**Crystals of space group P-3m1 that contain nitrogen, with calculated maximum zone-centre phonon frequency without LO shift and effective electron mass**

This page collects calculated values of maximum zone-centre phonon frequency without LO shift and effective electron mass for 14 crystals of space group P-3m1 that contain nitrogen. All calculations were carried out in VASP with PBE.

```
crystal   max. phonon at Γ, no LO shift (cm⁻¹)  electron mass (mₑ)
Sc2GaN3                                  631.6                0.41
ScAlInN3                                 674.9                0.40
ScInN2                                   606.8                0.37
YAl2N3                                   698.9                0.37
Al2InN3                                  683.5                0.35
Sc2AlN3                                  684.9                0.31
ScGaInN3                                 623.2                0.30
YGa2N3                                   597.0                0.28
AlGa2N3                                  673.6                0.27
CaMg2N2                                  485.9                0.21
AlIn2N3                                  585.1                0.12
YIn2N3                                   546.0                0.11
CaZn2N2                                  430.4                0.10
SrZn2N2                                  439.0                0.07
```

The maximum zone-centre phonon frequency without LO shift is highest for YAl2N3 and lowest for CaZn2N2, with values of 698.9 cm⁻¹ and 430.4 cm⁻¹ respectively. The effective electron masses and maximum zone-centre phonon frequencies without LO shift broadly follow each other: where the effective electron mass is larger, the maximum zone-centre phonon frequency without LO shift is mostly higher too.

The trend does not hold for Sc2GaN3 and Sc2AlN3. Although the effective electron mass of Sc2GaN3 is larger (0.41 mₑ compared with 0.31 mₑ), its maximum zone-centre phonon frequency without LO shift of 631.6 cm⁻¹ is lower than the 684.9 cm⁻¹ of Sc2AlN3. Another exception concerns ScInN2 and AlGa2N3. Although the effective electron mass of ScInN2 (0.37 mₑ) is larger than that of AlGa2N3 (0.27 mₑ), the maximum zone-centre phonon frequency without LO shift of ScInN2 (606.8 cm⁻¹) is lower than that of AlGa2N3 (673.6 cm⁻¹). Replacing one element by the next one down its group lowers the maximum zone-centre phonon frequency without LO shift at each step: YAl2N3 698.9 cm⁻¹, YGa2N3 597.0 cm⁻¹, YIn2N3 546.0 cm⁻¹. A mean maximum zone-centre phonon frequency without LO shift of 666.8 cm⁻¹ is found for the 6 crystals that contain aluminium, against 545.0 cm⁻¹ for all other entries.